### The maximum shift of a host atom and density of states near the Fermi level of point defects in crystals that contain germanium from calculation

The table lists the calculated maximum shift of a host atom and density of states near the Fermi level of 10 point defects in crystals that contain germanium, obtained with PBEsol in the unnamed plane-wave code.

```
crystal      crystal structure                                      defect  max. shift of a host atom (Å)  DOS within 0.4 eV of the Fermi level (states/eV per atom)
SrNi2Ge               P6_3/mmc                Sr vacancy, cell of 31 atoms                            0.2                                                      0.625
Ge9Sn                      R3m  Ge vacancy (site 3 of 9), cell of 29 atoms                            0.5                                                      0.199
Si5Ge3C2                    Cm  Ge vacancy (site 2 of 3), cell of 29 atoms                            0.6                                                      0.192
Ge2Sn                     P3m1            F interstitial, cell of 25 atoms                            0.0                                                      0.136
Zr2Ti2Si3Ge                 Pm            O interstitial, cell of 33 atoms                            0.2                                                      0.425
Si5GeSnPb                   Cm                Sn vacancy, cell of 31 atoms                            1.4                                                      0.270
Ti3Co3SiGe2                P-6            C interstitial, cell of 28 atoms                            0.4                                                      0.710
Ni2Pt2Si3Ge                 Pm  Pt vacancy (site 2 of 2), cell of 31 atoms                            0.2                                                      0.282
Pt2SiGe                 Pmc2_1         Si-on-Ge antisite, cell of 32 atoms                            0.1                                                      0.263
SiGe6Sn                    R3m           Sn interstitial, cell of 33 atoms                            2.4                                                      0.173
```

Among these crystals, the Sn interstitial in SiGe6Sn has the largest maximum shift of a host atom, at 2.4 Å, and the F interstitial in Ge2Sn the smallest maximum shift of a host atom, at 0.0 Å. For these crystals, density of states near the Fermi level and maximum shift of a host atom are not clearly related. Crystals that contain tin (4 in the table) average 1.1 Å in maximum shift of a host atom, the others 0.3 Å.